Computed values: band gap, surface energy and mean nearest-neighbour distance of films with (110) faces

Below are 9 films with (110) faces. For each, the band gap, surface energy and mean nearest-neighbour distance were calculated. The calculations used vdW-DF-C09 in SIESTA.

```
crystal       crystal structure    film  band gap (eV)  surface energy (J/m²)  mean nearest-neighbour distance (Å)
V(110)                      bcc  12.6 Å            0.0                    3.0                                2.502
MoSi2(110)               I4/mmm  13.5 Å            0.0                    2.7                                2.563
Ga4Ni3(110)                C2/m  10.9 Å            0.0                    1.6                                2.392
MgZnO2(110)              P4/mmm  10.7 Å            1.5                    1.2                                2.118
InNi2Sn(110)            Heusler   4.5 Å            0.0                    1.2                                2.663
GaAs(110)           zinc blende   8.0 Å            1.1                    0.8                                2.468
InSb(110)           zinc blende  13.8 Å            0.5                    0.5                                2.839
GaAgSe2(110)              I-42d   4.2 Å            2.2                    0.4                                2.436
CdTe(110)           zinc blende   9.3 Å            1.5                    0.4                                2.788
```

Crystals with a larger band gap mostly have a lower surface energy. MgZnO2(110) is an exception. Its band gap is larger than that of InSb(110), 1.5 eV against 0.5 eV. Yet its surface energy is higher, 1.2 J/m² against 0.5 J/m².